The table lists the volume per atom, density and band gap of 9 crystals that contain magnesium, calculated with PBEsol in VASP 6.6.1.

| crystal | structure | volume per atom (Å³) | density (g/cm³) | band gap (eV) |
|---|---|---|---|---|
| MgPb3 | Cu3Au type | 27.94 | 9.6 | 0.00 |
| Mg2TeSe | P4/mmm | 23.12 | 4.6 | 0.71 |
| MgZr3 | Pm-3n | 21.92 | 5.6 | 0.00 |
| MgCd | WC type | 21.03 | 5.4 | 0.00 |
| Mg2SnS3 | Immm | 19.82 | 3.7 | 0.87 |
| Mg2GeSnO6 | Cm | 11.83 | 4.7 | 0.39 |
| MgGeO2 | Amm2 | 11.56 | 4.6 | 0.96 |
| LiMgH3 | R3c | 9.20 | 1.2 | 3.87 |
| Mg2CrMoN4 | P-6m2 | 9.05 | 5.8 | 0.00 |

In most cases the density is lower where the band gap is larger. MgGeO2 deviates from this trend: its band gap (0.96 eV) exceeds that of Mg2SnS3 (0.87 eV), yet its density (4.6 g/cm³) is higher than that of Mg2SnS3 (3.7 g/cm³).